For 7 crystals of space group Pmmm, we calculate the mean nearest-neighbour distance, linear thermal expansion coefficient at 300 K and lattice parameter c with PBEsol, running the calculations in VASP 6.6.1, and collect the results in the table below.

```
crystal,mean nearest-neighbour distance (Å),linear thermal expansion at 300 K (×10⁻⁶/K),c (Å)
Si3GeO8,1.7867,4,6.033
MgScB4,2.0113,7,5.318
TiTaAl2,2.7908,8,5.601
TiSi3O8,1.7898,5,6.133
MgTiB4,1.9640,6,5.276
TiTaCu2,2.6721,11,5.384
ZrTa3C4,2.2296,5,6.365
```

- Between Si3GeO8, at 4 ×10⁻⁶/K, and TiTaCu2, at 11 ×10⁻⁶/K, lie the linear thermal expansion coefficients at 300 K of all the other crystals.
- Where the linear thermal expansion coefficient at 300 K is larger, the mean nearest-neighbour distance tends to be larger too.
- The trend does not hold for MgTiB4 and ZrTa3C4. The linear thermal expansion coefficient at 300 K of MgTiB4 (6 ×10⁻⁶/K) exceeds that of ZrTa3C4 (5 ×10⁻⁶/K), while the mean nearest-neighbour distance of MgTiB4 (1.9640 Å) is smaller than the 2.2296 Å of ZrTa3C4.
- Among the crystals, 3 contain tantalum. Their mean linear thermal expansion coefficient at 300 K is 8 ×10⁻⁶/K, against 6 ×10⁻⁶/K for all the others.